**Calculated Young's modulus, mean nearest-neighbour distance and Debye temperature of crystals of space group P4/nmm**

Below are PBE values of Young's modulus, mean nearest-neighbour distance and Debye temperature for 9 crystals of space group P4/nmm, all calculated with the unnamed code.

```
crystal   Young's modulus (GPa)  mean nearest-neighbour distance (Å)  elastic Debye temperature (K)
ZrSiTe                       77                               2.7921                         273.03
LaClO                        83                               2.6643                         302.45
WSiAs                       206                               2.5787                         371.83
MoSiAs                      216                               2.5702                         459.06
ScInN2                      278                               2.2482                         601.42
HfTaN                       209                               2.2151                         321.57
NbCr2WN2                    351                               2.0650                         540.91
WO3                         216                               1.8303                         488.90
ReMoO6                      232                               1.8260                         553.65
```

ScInN2 has the highest Debye temperature (601.42 K) and ZrSiTe the lowest Debye temperature (273.03 K). Crystals with a higher Young's modulus tend to have a higher Debye temperature as well. HfTaN runs against this trend: its Young's modulus is higher than that of WSiAs (209 GPa against 206 GPa), yet its Debye temperature is lower (321.57 K against 371.83 K).